**Point defects in crystals that contain palladium: change in volume per atom and density of states near the Fermi level**

In the following table, 14 point defects in crystals that contain palladium are compared by their change in volume per atom and density of states near the Fermi level. These values come from calculations with PBEsol in VASP 6.6.1.

```
crystal      crystal structure                                             defect  change in volume (%)  DOS within 0.4 eV of the Fermi level (states/eV per atom)
HgPd                    P4/mmm                                             25% Au                   2.5                                                       0.34
LaAl3Pd2                P6/mmm                                           11.1% In                   1.9                                                       0.49
Pd3PtSi2Ge2                 Pm                                           12.5% Sn                   1.4                                                       0.28
CaPdPb                   P-62m                                           16.7% Au                   1.3                                                       0.46
Co2Pd                CdI2 type   12.5% Ga, −1% biaxial strain in the (0001) plane                   0.8                                                       1.09
AgAuPd2Sn2               P-3m1                         Hg-doped, cell of 36 atoms                   0.8                                                       0.31
InPd5P                  P4/mmm                                           16.7% As                   0.7                                                       0.20
Co2Ni3Pd                  P3m1   8.33% Zn, −3% biaxial strain in the (0001) plane                   0.5                                                       1.16
Pd                         fcc                         Ag-doped, cell of 27 atoms                   0.5                                                       1.69
In2Pd3PCl                  R3m                          S-doped, cell of 28 atoms                   0.4                                                       0.40
PdPtSi2                 Pmc2_1                                           12.5% Zn                   0.0                                                       0.28
CoPdO2                    R-3m                                           14.3% Cu                  -0.6                                                       0.34
PdPt3Si4                  Amm2                                           8.33% Co                  -1.5                                                       0.14
PdPt4                     C2/m  12.5% Ni, +0.5% biaxial strain in the (001) plane                  -1.8                                                       1.49
```

The density of states near the Fermi level ranges from 0.14 states/eV per atom for PdPt3Si4 with 8.33% Co up to 1.69 states/eV per atom for Ag-doped Pd. Comparing the density of states near the Fermi level with the change in volume per atom does not show a clear pattern in this table. If the table is split, the 3 crystals that contain silicon give a mean density of states near the Fermi level of 0.23 states/eV per atom, and the remaining crystals give 0.72 states/eV per atom.